Listed below are 11 crystals of space group Fm-3m that contain yttrium together with their minimum optical phonon frequency and mean nearest-neighbour distance, as calculated with PBEsol in the unnamed code.

| crystal | min. optical phonon at Γ (cm⁻¹) | mean nearest-neighbour distance (Å) |
|---|---|---|
| YSn3 | 75.8 | 3.2587 |
| Li3Y | 222.3 | 3.0904 |
| Cs2YInBr6 | -31.4 | 3.0661 |
| YCd3 | 98.5 | 3.0515 |
| YAl3 | 154.8 | 2.9388 |
| Cs2YCuBr6 | 22.3 | 2.8838 |
| Cs2LiYCl6 | 42.7 | 2.7927 |
| Y6Al2C | 45.8 | 2.5913 |
| Ba2YNbO6 | -102.7 | 2.2083 |
| YNbPb2O6 | -195.5 | 2.1903 |
| YNbCd2O6 | -313.0 | 2.1689 |

Of the crystals in the table, Li3Y has the highest minimum optical phonon frequency, at 222.3 cm⁻¹, and YNbCd2O6 the lowest, at -313.0 cm⁻¹. There is a general tendency for the mean nearest-neighbour distance to be larger where the minimum optical phonon frequency is higher. A counterexample is provided by Y6Al2C and Cs2YInBr6. With a minimum optical phonon frequency of 45.8 cm⁻¹, Y6Al2C lies above Cs2YInBr6 at -31.4 cm⁻¹, but its mean nearest-neighbour distance, at 2.5913 Å, is smaller than the 3.0661 Å found for Cs2YInBr6. A useful split is between the 3 crystals that contain niobium and the others. The mean minimum optical phonon frequency is -203.7 cm⁻¹ for the former and 78.9 cm⁻¹ for the latter.

In phonon tables of this kind, a negative frequency should be read as an imaginary one, which tells us that the structure is not stable in this form.